### Gap between filled and empty levels and maximum atomic spin moment: results for point defects in crystals that contain titanium

Here are the calculated gap between filled and empty levels and maximum atomic spin moment of 11 point defects in crystals that contain titanium. Method: PBE, run in VASP.

| crystal | crystal structure | defect | gap between filled and empty levels (eV) | max. spin moment of an atom (μB) |
|---|---|---|---|---|
| PbTiO3 | Cmm2 | P-doped, −2.4% biaxial strain in the (110) plane, cell of 40 atoms | 0.260 | 0.3 |
| HfTiS4 | – | Ti vacancy, sheet, cell of 35 atoms | 0.000 | 0.3 |
| K2TiF6 | P-3m1 | Ca-doped, cell of 27 atoms | 0.000 | 0.3 |
| BaTiO3 | Amm2 | P-doped, cell of 30 atoms | 0.782 | 0.3 |
| BaSrTi2O6 | I4mm | 4.17% As | 0.597 | 0.3 |
| Sr3Ti2O7 | I4/mmm | 14.3% N | 0.000 | 0.5 |
| Sr5ZrTi4O15 | R-3m | Ti vacancy (site 1 of 2), cell of 24 atoms | 0.000 | 0.5 |
| HfTiO4 | Cm | 4.17% N | 0.639 | 0.5 |
| TiSiO4 | C2 | N-doped, cell of 36 atoms | 0.586 | 0.5 |
| TiVO3 | R-3 | Hf-doped, cell of 40 atoms | 0.000 | 1.9 |
| TiMnO3 | R3c | Mn-on-Ti antisite, cell of 40 atoms | 0.342 | 4.3 |

In this set, the maximum atomic spin moment does not follow the gap between filled and empty levels in any clear way.